For 17 crystals that contain phosphorus, the following table gives the minimum direct gaps. These values come from calculations with AM05, carried out in Elk. The structures used here were not relaxed with the same method but had been relaxed beforehand with PBEsol. The column for mean atomic mass stands apart from the rest, because it is determined by the formula rather than obtained from the calculations.

```
crystal         structure  mean atomic mass (u)  minimum direct gap (eV)
Al2In4As3P3          Pmm2                 69.24                      0.7
Al2BP3              I-4m2                 26.28                      0.9
AlInAsP              P3m1                 61.92                      1.2
Ga3InP4             P-4m2                 55.99                      1.4
Ga2AsP              P-4m2                 61.34                      1.1
MgSiP2              I-42d                 28.58                      1.2
GaP              wurtzite                 50.35                      1.4
AlP              wurtzite                 28.98                      2.4
Al3SbAsP             P3m1                 51.43                      0.7
Al2AsP              P-4m2                 39.96                      1.4
GaAlP2               P3m1                 39.66                      1.6
Li3P             P6_3/mmc                 12.95                      2.0
LiZnP        half-Heusler                 34.43                      1.7
BP               wurtzite                 20.89                      2.7
InP              wurtzite                 72.90                      0.7
In4SbP3             I-42m                 84.25                      0.2
AlGa2AsP2            P3m1                 50.55                      1.5
```

The two ends of the table in minimum direct gap are BP, with 2.7 eV, and In4SbP3, with 0.2 eV, the former having the largest minimum direct gap and the latter the smallest minimum direct gap. On the whole, the minimum direct gap and the mean atomic mass move in opposite directions: where the minimum direct gap is larger, the mean atomic mass is mostly lower, with some exceptions.

Compare AlGa2AsP2 with Al2BP3: AlGa2AsP2 has the larger minimum direct gap, 1.5 eV against 0.9 eV, while its mean atomic mass of 50.55 u is higher than the 26.28 u of Al2BP3. A clear group trend appears in BP 2.7 eV, AlP 2.4 eV, GaP 1.4 eV, InP 0.7 eV: as one element is exchanged for its heavier neighbour in the same group, the minimum direct gap drops at every step.